For 9 crystals of space group Pmm2, the following table gives the density and lattice parameter a as calculated with PBEsol+D3(BJ) in VASP 6.6.1. The mean atomic mass is not a result of the calculations. It follows directly from the formula.

| crystal | mean atomic mass (u) | density (g/cm³) | a (Å) |
|---|---|---|---|
| GaInSbAs | 95.31 | 5.8 | 4.238 |
| Ge7Pb | 89.45 | 6.1 | 4.059 |
| GaInSbP | 84.32 | 5.4 | 4.138 |
| GaInSbN | 80.08 | 6.6 | 3.252 |
| Ge7Sn | 78.39 | 5.5 | 4.062 |
| InCuSeS | 72.35 | 5.5 | 3.949 |
| SiGe7 | 67.06 | 5.0 | 3.966 |
| AlBSbAs | 58.62 | 4.9 | 3.740 |
| Al4As3P | 45.46 | 3.5 | 3.948 |

The lattice parameter a ranges from 3.252 Å for GaInSbN up to 4.238 Å for GaInSbAs. On the whole, crystals with a higher mean atomic mass also have a larger lattice parameter a, though not every pair follows this. Not every crystal fits, though. GaInSbN has a higher mean atomic mass than SiGe7 (80.08 u against 67.06 u), yet a smaller lattice parameter a (3.252 Å against 3.966 Å).